## Computed mean nearest-neighbour distance and Young's modulus for a set of crystals that contain silver

The table lists 12 crystals that contain silver with their mean nearest-neighbour distance and Young's modulus, calculated with PBE in VASP 6.6.1.

| crystal | mean nearest-neighbour distance (Å) | Young's modulus (GPa) |
|---|---|---|
| CuAgCl2 (R3m) | 2.393 | 16.1 |
| LiCuAgTeS3I (P1) | 2.432 | 26.4 |
| Cu3AgO2 (R-3m) | 1.918 | 27.2 |
| NaAgCl2 (P4/mmm) | 2.812 | 30.4 |
| Ag2Cl (CdI2 type) | 2.794 | 34.4 |
| BaGaAgF6 (P312) | 2.075 | 40.3 |
| LiAg2Sn (Heusler) | 2.894 | 48.8 |
| Ag3Hg (Cu3Au type) | 2.992 | 60.1 |
| AgSe3 (Im-3m) | 2.787 | 77.1 |
| NiAg2Pd (Pmmm) | 2.744 | 102.2 |
| ScAlAg2O4 (P-3m1) | 2.057 | 120.9 |
| AgIrRu2 (Pmmm) | 2.635 | 289.0 |

The mean nearest-neighbour distance of Ag3Hg, 2.992 Å, is the largest mean nearest-neighbour distance in the table. At the other end stands Cu3AgO2 with 1.918 Å. The Young's modulus is of no clear help in judging the mean nearest-neighbour distance for these crystals.